# Minimum optical phonon frequency, longitudinal speed of sound and shear modulus of crystals that contain iron

Calculated values of minimum optical phonon frequency, longitudinal speed of sound and shear modulus for 11 crystals that contain iron follow. All runs used CHGNet 0.3.0 in the chgnet package.

| crystal | min. optical phonon at Γ (cm⁻¹) | longitudinal speed of sound (km/s) | shear modulus (GPa) |
|---|---|---|---|
| SrTiFe2O6 (P4/mmm) | -332 | 7.4 | 72.59 |
| Ba2VFeO6 (P4/mmm) | -272 | 5.9 | 61.56 |
| Ba2NbFeO6 (P4/mmm) | -142 | 5.9 | 62.32 |
| Sc2FeRuO6 (R3) | 138 | 5.8 | 34.03 |
| NaHf2FeO6 (Amm2) | 81 | 5.6 | 49.90 |
| Ba2TaFeO6 (P4/mmm) | -28 | 5.4 | 65.59 |
| LuCrFeO4 (R3m) | 63 | 5.1 | 29.89 |
| LaFe2BiO6 (R3) | 74 | 4.5 | 40.85 |
| Na2MnFeF6 (C2/m) | 41 | 4.2 | 15.01 |
| FeNi (P4/mmm) | 129 | 4.1 | 28.72 |
| Ba2Fe2H2Se2O (I4/mmm) | -38 | 3.7 | 17.96 |

The longitudinal speed of sound ranges from 3.7 km/s for Ba2Fe2H2Se2O to 7.4 km/s for SrTiFe2O6. The shear modulus tends to be higher where the longitudinal speed of sound is higher. One exception: Ba2VFeO6 has a higher longitudinal speed of sound than Ba2TaFeO6 (5.9 km/s against 5.4 km/s), while its shear modulus is lower (61.56 GPa against 65.59 GPa). Ba2NbFeO6 (5.9 km/s) and Sc2FeRuO6 (5.8 km/s) nearly match in longitudinal speed of sound. In shear modulus they differ clearly, 62.32 GPa against 34.03 GPa.

Negative entries in the phonon table stand for imaginary frequencies and indicate that the structure is unstable in this form. The calculations say nothing about whether all of these crystals can be made. Some have been described only on paper.